Table of layer spacing, interlayer binding energy and mean nearest-neighbour distance for sheets that contain sulfur

We calculated the layer spacing, interlayer binding energy and mean nearest-neighbour distance of 10 sheets that contain sulfur with PET-OMAD-S+D3(BJ) in UPET. The results are collected in the table.

\begin{tabular}{lrrrr}
\hline
crystal & form & layer spacing (Å) & binding energy of the two layers (J/m²) & mean nearest-neighbour distance (Å) \\
\hline
SnS2 & parallel, S over a deeper S & 5.5957 & 0.466 & 2.5591 \\
ZrSeS & turned 180°, S over Zr & 5.7952 & 0.635 & 2.5744 \\
WTeS & parallel, S over W & 6.2177 & 1.055 & 2.5045 \\
MoS2 & parallel, S over S & 6.3883 & 0.595 & 2.3804 \\
WS2 & turned 180°, S over S & 6.4562 & 0.616 & 2.3904 \\
SnSeS & turned 180°, S over Se & 6.5075 & 0.317 & 2.6126 \\
GaInS2 & turned 180°, S over a hollow & 7.6092 & 0.449 & 2.4179 \\
In2S3 & turned 180°, S over In & 8.6244 & 0.517 & 2.5559 \\
In2SeS & turned 180°, S over Se & 8.6791 & 0.305 & 2.5669 \\
Bi2S3 & parallel, S over S & 9.8400 & 0.323 & 2.7447 \\
\hline
\end{tabular}

Bi2S3 shows the largest layer spacing in the table, 9.8400 Å, while SnS2 shows the smallest, 5.5957 Å. As a tendency, the layer spacing is smaller for the crystals with a higher interlayer binding energy. WS2 does not follow this tendency: its interlayer binding energy is higher than that of SnS2 (0.616 J/m² compared with 0.466 J/m²), yet its layer spacing is larger (6.4562 Å compared with 5.5957 Å). The comparison of In2S3 with SnSeS likewise departs from the trend: with a higher interlayer binding energy of 0.517 J/m² against 0.317 J/m², In2S3 still has a larger layer spacing, 8.6244 Å compared with 6.5075 Å. For SnSeS and Bi2S3, the interlayer binding energy is 0.317 J/m² and 0.323 J/m², nearly the same, whereas the layer spacing is 6.5075 Å and 9.8400 Å. The 3 crystals that contain indium have a mean layer spacing of 8.3042 Å. For the others, the mean is 6.6858 Å.